Below are 11 crystals of space group I-4m2. Their shear modulus, minimum optical phonon frequency, elastic constant C13 and mean nearest-neighbour distance come from SevenNet-0 calculations carried out in SevenNet 0.13.0.

```
crystal	shear modulus (GPa)	min. optical phonon at Γ (cm⁻¹)	C13 (GPa)	mean nearest-neighbour distance (Å)
AlIn6As7	18	28.48	34	2.6405
Cd5S4O	15	36.95	51	2.4814
In2BAs2P	11	43.81	49	2.3411
La2Ti3PdO10	50	47.06	79	2.0055
In2CuPSe2	21	48.50	42	2.5121
BaNbMnP2	27	68.45	55	2.6339
Zn3Se2S	25	70.76	52	2.4303
Mg3Se2S	18	72.94	41	2.5389
TiTaO4	35	82.79	101	2.0047
LuMnCoSi2	53	127.41	121	2.4408
CaMnFeP2	48	158.29	59	2.3937
```

Comparing any two crystals, the one with the higher shear modulus usually has the higher minimum optical phonon frequency too. For La2Ti3PdO10 and Mg3Se2S, the shear modulus is 50 GPa and 18 GPa, and the minimum optical phonon frequency is 47.06 cm⁻¹ and 72.94 cm⁻¹. Here the crystal with the higher shear modulus has the lower minimum optical phonon frequency, against the tendency. A mean minimum optical phonon frequency of 118.05 cm⁻¹ holds for the 3 crystals that contain manganese, against 53.91 cm⁻¹ for the rest.